## Calculated change in volume per atom and distance to the site's neighbours for titanium-doped crystals that contain sulfur

We take 9 titanium-doped crystals that contain sulfur and compare their change in volume per atom and distance to the site's neighbours, calculated with MACE-MPA-0+D3(BJ) using MACE.

```json
[
  {"crystal": "Zn2AlCuS4", "crystal structure": "I-42m", "defect": "Ti-doped, cell of 40 atoms", "change in volume (%)": 0.2, "mean distance to neighbours (Å)": 2.293},
  {"crystal": "AlAgS2", "crystal structure": "I-42d", "defect": "Ti-doped, cell of 32 atoms", "change in volume (%)": 0.5, "mean distance to neighbours (Å)": 2.293},
  {"crystal": "ZnS", "crystal structure": "P6_3mc", "defect": "Ti-doped, cell of 36 atoms", "change in volume (%)": 0.0, "mean distance to neighbours (Å)": 2.321},
  {"crystal": "Sb2SeSI2", "crystal structure": "P2_1/m", "defect": "Ti-doped, cell of 24 atoms", "change in volume (%)": -0.3, "mean distance to neighbours (Å)": 2.368},
  {"crystal": "Sb2S3", "crystal structure": "Pnma", "defect": "Ti-doped, cell of 40 atoms", "change in volume (%)": -1.7, "mean distance to neighbours (Å)": 2.383},
  {"crystal": "ZrSnS4", "crystal structure": "P-3m1", "defect": "Ti-doped, cell of 24 atoms", "change in volume (%)": -1.7, "mean distance to neighbours (Å)": 2.458},
  {"crystal": "ZrSn2S6", "crystal structure": "P-3m1", "defect": "Ti-doped, cell of 36 atoms", "change in volume (%)": -1.1, "mean distance to neighbours (Å)": 2.461},
  {"crystal": "WMoSe2S2", "crystal structure": "P3m1", "defect": "Ti-doped, cell of 24 atoms", "change in volume (%)": 0.0, "mean distance to neighbours (Å)": 2.464},
  {"crystal": "Sb3AsTe2Se3S", "crystal structure": "Cm", "defect": "Ti-doped, cell of 30 atoms", "change in volume (%)": -2.0, "mean distance to neighbours (Å)": 2.680}
]
```

As the change in volume per atom goes up, the distance to the site's neighbours mostly goes down. Ti-doped WMoSe2S2 breaks this: its change in volume per atom is larger than that of Ti-doped Sb2S3, 0.0 % against −1.7 %, yet its distance to the site's neighbours is larger, 2.464 Å against 2.383 Å.